**Films with (001) faces: electron affinity and minimum direct gap**

The electron affinity and minimum direct gap shown here for 9 films with (001) faces come from PBE calculations run in SIESTA 5.4.2. Relaxation of the structures had been done with PBEsol in advance.

| crystal | crystal structure | film | electron affinity (eV) | minimum direct gap (eV) |
|---|---|---|---|---|
| AlHO2(001) | Pa-3 | 7.1 Å | 2.8 | 4.13 |
| TiO2(001) | I4_1/amd | 12.0 Å | 4.6 | 1.80 |
| Sb3N5(001) | Cmcm | 15.6 Å | 5.4 | 0.28 |
| La2SO6(001) | C2/c | 4.0 Å | 0.3 | 4.78 |
| Li3Ag2Br5(001) | – | 14 Å, Ag at the surface | 3.5 | 3.24 |
| Na2CdSnS4(001) | I-42m | 6.6 Å | 5.7 | 0.68 |
| BiVO4(001) | I4_1/a | 5.8 Å | 4.4 | 2.68 |
| SrZrO3(001) | Pnma | 8.6 Å | 1.9 | 3.54 |
| Na4SnS4(001) | P-42_1c | 6.9 Å | 3.4 | 2.22 |

- In most cases, the crystals whose electron affinity is larger have a smaller minimum direct gap.
- Against the tendency, AlHO2(001) has a larger electron affinity than SrZrO3(001) (2.8 eV against 1.9 eV) and still a minimum direct gap that is larger, 4.13 eV against 3.54 eV.
- With 4.78 eV, La2SO6(001) has the largest minimum direct gap listed, while Sb3N5(001) has the smallest at 0.28 eV.
- The 5 crystals that contain oxygen have a mean minimum direct gap of 3.39 eV, the others one of 1.61 eV.